This page collects calculated band gap and mean nearest-neighbour distance for 10 crystals of space group R3m that contain arsenic. The calculations were carried out in SIESTA 5.4.2 at the LDA level.

\begin{tabular}{lrr}
\hline
crystal & band gap (eV) & mean nearest-neighbour distance (Å) \\
\hline
GaBBiAs & 0.0 & 2.28 \\
InB4As5 & 0.0 & 2.12 \\
AlGaIn3As5 & 0.0 & 2.51 \\
ZnInAsTe & 0.3 & 2.52 \\
Ga7As3P4 & 1.2 & 2.37 \\
As4Te3S3 & 0.2 & 2.70 \\
BiAs & 0.0 & 2.83 \\
Hg2AsI & 0.0 & 2.66 \\
Ga3AlAs4 & 0.7 & 2.44 \\
Ga7As5P2 & 0.8 & 2.40 \\
\hline
\end{tabular}

Between mean nearest-neighbour distance and band gap, no clear connection can be made out for these crystals. The 5 crystals that contain gallium have a mean band gap of 0.5 eV, the others one of 0.1 eV. Measured band gaps are usually larger than those calculated with LDA. Whether every one of these crystals can actually be made is not shown by such calculations, and some are known only on paper.